Computed outward shift of the neighbours, maximum gap near the Fermi level and defect formation energy of selected point defects in crystals that contain niobium

For 9 point defects in crystals that contain niobium, the table reports the outward shift of the neighbours, maximum gap near the Fermi level and defect formation energy, computed at the PBEsol level in the unnamed plane-wave code.

| crystal | crystal structure | defect | mean outward shift of neighbours (Å) | max. gap near the Fermi level (eV) | defect formation energy (eV) |
|---|---|---|---|---|---|
| K3NbO8 | I-42m | O vacancy (3-fold site), cell of 23 atoms | -0.759 | 2.7 | -0.002 |
| NaLiNb2O6 | R3 | Nb-on-Na antisite, cell of 40 atoms | -0.197 | 2.4 | 1.880 |
| Y2TaNbO8 | C2 | O vacancy (site 1 of 4), cell of 23 atoms | 0.013 | 2.5 | 5.978 |
| TaNbO5 | Pm | O vacancy (next to 2 Ta), cell of 27 atoms | 0.071 | 2.1 | 5.219 |
| Cs3NbO8 | I-42m | Cs vacancy (8-fold site), cell of 47 atoms | 0.085 | 2.8 | 3.651 |
| Ba2LaNbO6 | I4/m | Ba-on-La antisite, cell of 40 atoms | 0.098 | 3.2 | 4.580 |
| NbVO5 | Cm | Nb-on-V antisite, cell of 28 atoms | 0.099 | 1.7 | -1.230 |
| NbAlO4 | Pbcn | Nb-on-Al antisite, cell of 48 atoms | 0.114 | 2.3 | 2.770 |
| K2TaNbO6 | Pmm2 | O vacancy (site 4 of 5), cell of 29 atoms | 0.165 | 1.8 | 5.404 |

Values of the defect formation energy lie between -1.230 eV, for the Nb-on-V antisite in NbVO5, and 5.978 eV, for the O vacancy in Y2TaNbO8. In this table, the outward shift of the neighbours and the defect formation energy show no clear relation. For the 3 crystals that contain tantalum, the defect formation energy averages 5.534 eV. The other crystals average 1.942 eV. The Ba-on-La antisite in Ba2LaNbO6 and the Nb-on-V antisite in NbVO5 have nearly the same outward shift of the neighbours (0.098 Å and 0.099 Å) but clearly different values of the defect formation energy (4.580 eV and -1.230 eV). Each defect is neutral. The reference for its energy is the exchange of atoms with the pure elements.